## Mean nearest-neighbour distance and formation energy for crystals of four elements

For 13 crystals of four elements I ran WC calculations in GPAW. The table gives the resulting mean nearest-neighbour distance and formation energy. The mean atomic mass follows from the formula alone.

| crystal | mean nearest-neighbour distance (Å) | mean atomic mass (u) | formation energy (eV/atom) |
|---|---|---|---|
| MgZnCdTe3 (P3m1) | 2.705 | 97.48 | −0.52 |
| SrCa2AsN (P4/mmm) | 2.596 | 51.34 | −1.06 |
| In2CdSiAs4 (I-42m) | 2.470 | 83.73 | −0.14 |
| ZrCo6Si2Ge4 (P-6m2) | 2.406 | 60.89 | −0.49 |
| Y2GaInN4 (P-42m) | 2.098 | 52.30 | −0.80 |
| In2AgAsSe2 (I-4m2) | 2.611 | 95.06 | −0.30 |
| NaSiNO (R3m) | 1.784 | 20.27 | −0.53 |
| Ta2NbCN2 (P-6m2) | 2.217 | 82.47 | −1.00 |
| HfZn2GeO6 (R3) | 1.939 | 47.79 | −2.12 |
| AlGaTeS2 (Cc) | 2.344 | 57.69 | −0.72 |
| HfTa4NbC6 (P3m1) | 2.230 | 88.94 | −0.74 |
| BeCd2HgTe4 (Pmm2) | 2.625 | 118.10 | −0.29 |
| NaGa2TlTe4 (I422) | 2.839 | 109.65 | −0.46 |

A larger mean nearest-neighbour distance tends to go with a higher mean atomic mass, though not in every case. SrCa2AsN and Ta2NbCN2 go against this. SrCa2AsN has the larger mean nearest-neighbour distance (2.596 Å against 2.217 Å), yet its mean atomic mass is lower: 51.34 u against 82.47 u. SrCa2AsN and BeCd2HgTe4 have nearly the same mean nearest-neighbour distance, 2.596 Å and 2.625 Å, but clearly different mean atomic masses: 51.34 u and 118.10 u.